Computed volume per atom, maximum zone-centre phonon frequency without LO shift, elastic constant C12 and elastic constant C13 of selected crystals of space group P-6m2

Calculated values of volume per atom, maximum zone-centre phonon frequency without LO shift, elastic constant C12 and elastic constant C13 for 17 crystals of space group P-6m2 follow. Method: r2SCAN. Program: unnamed code.

| crystal | volume per atom (Å³) | max. phonon at Γ, no LO shift (cm⁻¹) | C12 (GPa) | C13 (GPa) |
|---|---|---|---|---|
| Ta2MoN3 | 10.56 | 605.2 | 183.14 | 211.74 |
| WN2 | 9.52 | 1083.3 | 196.35 | 201.04 |
| Mo2SiP | 14.60 | 445.3 | 117.41 | 173.39 |
| WMo2C3 | 10.37 | 716.2 | 228.22 | 169.14 |
| TaNb3N4 | 10.64 | 673.6 | 226.59 | 166.07 |
| TiNb3C2N2 | 10.66 | 720.7 | 183.65 | 153.39 |
| Zr2HfNbN4 | 11.56 | 653.0 | 152.73 | 149.73 |
| TiTaCo6 | 11.42 | 311.2 | 181.57 | 146.52 |
| Mo2AlC | 13.07 | 645.7 | 191.51 | 123.26 |
| TiAgPt2 | 15.88 | 300.8 | 132.35 | 122.70 |
| ScGaIn2O6 | 12.16 | 668.6 | 167.49 | 118.71 |
| TiNbAlC | 14.15 | 643.7 | 91.25 | 94.43 |
| Sc2InCuO4 | 13.50 | 717.5 | 68.09 | 80.77 |
| LaScIn2O6 | 14.70 | 605.8 | 179.18 | 77.56 |
| Ag2AuSn | 19.49 | 150.0 | 80.92 | 74.76 |
| La3ScGe3 | 28.95 | 248.8 | 54.94 | 40.65 |
| LiIn2TlC2 | 18.35 | 1409.8 | 35.49 | 20.32 |

LiIn2TlC2 sits at the bottom in elastic constant C13 with 20.32 GPa. Ta2MoN3 sits at the top with 211.74 GPa. Where the elastic constant C13 is higher, the volume per atom is usually smaller. Compare Mo2SiP and TiTaCo6: elastic constant C13 173.39 GPa against 146.52 GPa, volume per atom 14.60 Å³ against 11.42 Å³. Despite the higher elastic constant C13, Mo2SiP has the larger volume per atom. The same holds for TiAgPt2 against Sc2InCuO4: elastic constant C13 122.70 GPa against 80.77 GPa, hence higher for TiAgPt2, while the volume per atom of TiAgPt2 (15.88 Å³) is larger than the 13.50 Å³ of Sc2InCuO4. The 5 crystals that contain nitrogen have a mean elastic constant C13 of 176.39 GPa, the others one of 103.52 GPa. The results do not establish that every crystal can be made. Some of them exist only on paper.